The ionisation energy and minimum direct gap of films that contain oxygen compared

The ionisation energy and minimum direct gap of 10 films that contain oxygen were calculated with HSEsol in VASP, and the results are collected in the following table. The crystal structures used here had been relaxed beforehand with another method, PBEsol.

| crystal | crystal structure | film | ionisation energy (eV) | minimum direct gap (eV) |
|---|---|---|---|---|
| ScTaO4(010) | P2/c | 11.4 Å | 8.16 | 5.6 |
| Ag2O(111) | Pn-3m | 10.9 Å | 5.83 | 1.5 |
| SnO2(100) | rutile | 9.5 Å | 9.31 | 3.2 |
| TiO2(100) | Pbcn | 4.5 Å | 9.00 | 4.7 |
| SiO2(100) | rutile | 14.7 Å | 9.99 | 6.5 |
| TaInO4(001) | P2/c | 10.3 Å | 7.93 | 4.3 |
| Mg3ZnO4(11-20) | R-3m | 7.5 Å | 5.68 | 2.8 |
| SnSO(001) | P2_13 | 8.6 Å | 6.74 | 1.6 |
| GaCuO2(11-20) | P6_3/mmc | 5.9 Å | 5.85 | 2.2 |
| ScZnAlO4(11-20) | R3m | 6.5 Å | 6.51 | 4.2 |

If we order the crystals by minimum direct gap, the ionisation energy mostly increases along the list, so a larger minimum direct gap tends to come with a higher ionisation energy. ScTaO4(010) and SnO2(100) go against this tendency. ScTaO4(010) has the larger minimum direct gap (5.6 eV against 3.2 eV), yet its ionisation energy is lower: 8.16 eV against 9.31 eV. The minimum direct gap ranges from 1.5 eV for Ag2O(111) up to 6.5 eV for SiO2(100).